## Films with (10-10) faces that contain oxygen: computed surface energy and mean nearest-neighbour distance

The table below lists the surface energy and mean nearest-neighbour distance of 12 films with (10-10) faces that contain oxygen, all calculated with SevenNet-0 in SevenNet.

```
crystal            crystal structure    film  surface energy (J/m²)  mean nearest-neighbour distance (Å)
BeO(10-10)                  wurtzite   4.7 Å                  0.743                               1.5137
GaCuO2(10-10)               P6_3/mmc   5.2 Å                  0.547                               1.8750
ZrGe2O6(10-10)                 P-31m  12.7 Å                  1.416                               1.8853
AlInO3(10-10)               P6_3/mmc   5.6 Å                  0.723                               1.9090
MgZnO2(10-10)                   R-3m   4.4 Å                  1.673                               1.9178
ZnO(10-10)                  wurtzite   8.4 Å                  0.821                               1.9298
Mg3Zn2CdO6(10-10)               P31m  10.0 Å                  1.067                               1.9674
ScGa2InO6(10-10)               P-3m1  11.5 Å                  0.878                               1.9797
ScGaO3(10-10)               P6_3/mmc  11.4 Å                  0.667                               1.9883
V2Tl4O7(10-10)                 P-3m1  10.5 Å                  0.165                               1.9941
HfTa2O6(10-10)                 P-3m1  12.6 Å                  0.306                               2.0195
Zr2CO(10-10)                    R-3m   4.7 Å                  1.912                               2.1337
```

Within this set, the surface energy and the mean nearest-neighbour distance do not follow each other in any clear way. With 1.912 J/m², Zr2CO(10-10) shows the highest surface energy of the set, whereas V2Tl4O7(10-10), at 0.165 J/m², shows the lowest surface energy.